Computed densities, crystals of two elements

Given: the densities of 10 crystals of two elements, as calculated with PBE in the unnamed plane-wave code. The mean atomic mass needs no calculation of the crystal. The formula gives it.

| crystal | density (g/cm³) | mean atomic mass (u) |
|---|---|---|
| GaSb3 (P-6m2) | 5.848 | 109 |
| InSe (P2_13) | 6.200 | 97 |
| TaSi2 (P4/mmm) | 7.164 | 79 |
| Al7Co8 (Immm) | 6.087 | 44 |
| NaCa2 (cubic Laves) | 1.224 | 34 |
| MnAl3 (Fm-3m) | 4.018 | 34 |
| CaS4 (Pm-3m) | 2.789 | 34 |
| KF (P4mm) | 2.787 | 29 |
| Mg3Be (I4/mmm) | 1.829 | 20 |
| Na2H (P4/mmm) | 1.031 | 16 |

The highest density belongs to TaSi2, at 7.164 g/cm³, and the lowest density to Na2H, at 1.031 g/cm³. As a tendency, the mean atomic mass is higher where the density is higher. Compare TaSi2 and GaSb3: TaSi2 has the higher density (7.164 g/cm³, 5.848 g/cm³), but the lower mean atomic mass (79 u, 109 u). GaSb3 has the heavier atoms yet is the less dense of the two. The reason is that they take up more room: the volume per atom is 30.9 Å³ for GaSb3 against 18.3 Å³ for TaSi2. Likewise, KF has a higher density than NaCa2, 2.787 g/cm³ compared with 1.224 g/cm³, and still its mean atomic mass is lower, 29 u compared with 34 u. Compare the volumes per atom: 46.6 Å³ for NaCa2, 17.3 Å³ for KF. The extra room taken by each atom explains why NaCa2 is less dense despite its heavier atoms. Compare InSe (density 6.200 g/cm³, mean atomic mass 97 u) with Al7Co8 (density 6.087 g/cm³, mean atomic mass 44 u): close in density, clearly apart in mean atomic mass.